For this exercise, the ionisation energy and minimum direct gap of 10 single layers were calculated with LDA, using CP2K, and collected in the table below.

```
crystal,ionisation energy (eV),minimum direct gap (eV)
FeTe2C2N2,4.40,0.90
SnPbO2,5.05,2.80
GaIn5Te6,5.61,1.72
ZnHgI4,6.06,1.26
YBiI6,6.61,2.98
ZnHgBr4,6.88,2.16
CdBr2,7.43,3.31
ZnHgCl4,7.45,2.60
SnO2,8.98,3.25
CdF2,9.02,3.68
```

Of all entries, CdF2 had the largest minimum direct gap (3.68 eV) and FeTe2C2N2 the smallest minimum direct gap (0.90 eV). When the crystals were compared by minimum direct gap and by ionisation energy, a larger minimum direct gap was mostly matched by a higher ionisation energy. One exception was SnPbO2. Its minimum direct gap of 2.80 eV was larger than the 1.26 eV of ZnHgI4, but its ionisation energy of 5.05 eV was lower than the 6.06 eV of ZnHgI4.